Volume per atom and density of crystals that contain arsenic

Calculations with PBEsol in VASP give the volume per atom and density of the 11 crystals that contain arsenic shown in the table. Mean atomic mass is fixed by the formula and needs no calculation.

| crystal | volume per atom (Å³) | density (g/cm³) | mean atomic mass (u) |
|---|---|---|---|
| GaAs3N4 (P-43m) | 14.2 | 5.142 | 43.8 |
| ZnAs2C (P-4m2) | 16.9 | 5.595 | 56.8 |
| GaAs (rock salt) | 18.7 | 6.419 | 72.3 |
| ScAl2As3 (P-3m1) | 18.7 | 4.785 | 53.9 |
| GaAs (Cmcm) | 19.7 | 6.099 | 72.3 |
| BaRh2As2 (I4/mmm) | 20.8 | 7.868 | 98.6 |
| MnAs (zinc blende) | 20.9 | 5.153 | 64.9 |
| Ga2AsP (R3m) | 21.6 | 4.724 | 61.3 |
| As2Se (Ima2) | 21.9 | 5.794 | 76.3 |
| CdGeAs2 (P-4m2) | 25.2 | 5.508 | 83.7 |
| BeAsI5 (P4/mmm) | 28.3 | 6.020 | 102.6 |

GaAs3N4 has the smallest volume per atom (14.2 Å³), and BeAsI5 the largest (28.3 Å³). In most cases the mean atomic mass is higher where the volume per atom is larger. Although the volume per atom of Ga2AsP is larger than that of GaAs (rock salt) (21.6 Å³ against 18.7 Å³), its mean atomic mass is lower (61.3 u against 72.3 u). The tendency likewise fails for As2Se and BaRh2As2, since As2Se combines the larger volume per atom, 21.9 Å³ against 20.8 Å³, with a lower mean atomic mass, 76.3 u against 98.6 u. The volume per atom of BaRh2As2 (20.8 Å³) is close to that of MnAs (20.9 Å³), while the mean atomic mass is 98.6 u and 64.9 u respectively.